## Results for point defects in crystals that contain oxygen: maximum gap near the Fermi level and maximum atomic spin moment

The table lists the maximum gap near the Fermi level and maximum atomic spin moment of 8 point defects in crystals that contain oxygen. I calculated all values with r2SCAN+D4 in VASP. The geometries come from a prior relaxation carried out with PBEsol.

```
crystal,crystal structure,defect,max. gap near the Fermi level (eV),max. spin moment of an atom (μB)
MgZnO2,P4/mmm,"Cu-doped, −1.5% biaxial strain in the (001) plane, cell of 32 atoms",0.77,0.63
Mg4Zn3O7,R-3m,11.1% Au,0.83,0.47
In2CdO4,spinel,"Cd vacancy, cell of 27 atoms",1.12,0.42
Mg3Zn4O7,R3m,"Zn vacancy (site 1 of 4), cell of 41 atoms",1.76,0.36
MgO,rock salt,"As-doped, cell of 32 atoms",3.41,0.33
SiO2,C2,"Ag-doped, cell of 24 atoms",3.87,0.21
Al3NO3,R-3m,"N vacancy, cell of 55 atoms",2.79,0.18
AlBiO3,R3c,"Al vacancy, cell of 39 atoms",2.92,0.07
```

- At the top of the maximum gap near the Fermi level range is Ag-doped SiO2 with 3.87 eV, and at the bottom is Cu-doped MgZnO2 with 0.77 eV.
- Crystals with a larger maximum gap near the Fermi level mostly have a smaller maximum atomic spin moment.
- The tendency does not hold for As-doped MgO and the N vacancy in Al3NO3. With 3.41 eV against 2.79 eV, As-doped MgO has the larger maximum gap near the Fermi level, but its maximum atomic spin moment, 0.33 μB, is larger than that of the N vacancy in Al3NO3, 0.18 μB.
- I split the table into the 3 crystals that contain zinc and the others. The mean maximum gap near the Fermi level is 1.12 eV in the first group and 2.82 eV in the second.